## Crystals that contain tungsten compared by formation energy, volume per atom, density of states near the Fermi level and density

For 9 crystals that contain tungsten, the formation energy, volume per atom, density of states near the Fermi level and density were computed at the PBEsol level with the unnamed code. The table gives the results.

```
crystal,formation energy (eV/atom),volume per atom (Å³),DOS within 0.2 eV of the Fermi level (states/eV per atom),density (g/cm³)
VWCN (R3m),-0.436,9.601,0.44,11.28
Nb2WCN2 (Amm2),-0.773,10.598,0.18,10.70
W3MoN4 (P3m1),-0.233,11.532,0.63,12.66
WMoN (I-4m2),-0.324,11.835,0.64,13.74
YbTiWO6 (P4mm),-2.785,12.620,0.78,7.32
AlCuWMo (F-43m),0.177,14.399,0.56,10.68
WMo5 (P2/m),-0.001,15.396,0.58,11.93
TiWO4 (Imm2),-2.349,16.045,0.29,5.10
AlWS4 (Cmmm),-0.613,18.583,0.59,5.05
```

- The density of states near the Fermi level is highest for YbTiWO6 at 0.78 states/eV per atom and lowest for Nb2WCN2 at 0.18 states/eV per atom.
- Across the table, the density of states near the Fermi level and the density vary without a clear connection.
- For WMo5 the density of states near the Fermi level is 0.58 states/eV per atom and the density 11.93 g/cm³. For AlWS4 the values are 0.59 states/eV per atom and 5.05 g/cm³, close in the first and clearly different in the second.